### Results for crystals of space group Cm that contain phosphorus: density and band gap

Runs in GPAW 26.7.0 with PBE gave the density and band gap of the 13 crystals of space group Cm that contain phosphorus listed in the table.

| crystal | density (g/cm³) | band gap (eV) |
|---|---|---|
| TaNbAsP | 9.4 | 0.000 |
| Ta3NbAs6P2 | 8.9 | 0.000 |
| TaNbAs3P | 8.2 | 0.000 |
| Ta2SbPS2 | 8.2 | 0.000 |
| Al3In3Bi3As2P | 5.6 | 0.000 |
| AlIn4BiP4 | 5.0 | 0.000 |
| AlIn4AsP4 | 4.4 | 0.604 |
| Ga3AsP2 | 4.3 | 0.952 |
| AlInAsP | 4.2 | 1.034 |
| AlIn3P4 | 4.1 | 0.972 |
| AlGa3AsP3 | 3.8 | 1.331 |
| Al4InAs2P3 | 3.4 | 1.263 |
| Al3BP4 | 2.4 | 0.830 |

The table showed a tendency for the band gap to be smaller in crystals whose density was higher. AlInAsP and Al3BP4 were one exception. Although AlInAsP had the higher density (4.2 g/cm³, against 2.4 g/cm³ for Al3BP4), its band gap of 1.034 eV was larger than the 0.830 eV of Al3BP4. The 4 crystals that contain tantalum had a mean band gap of 0.000 eV. The others had a mean of 0.776 eV.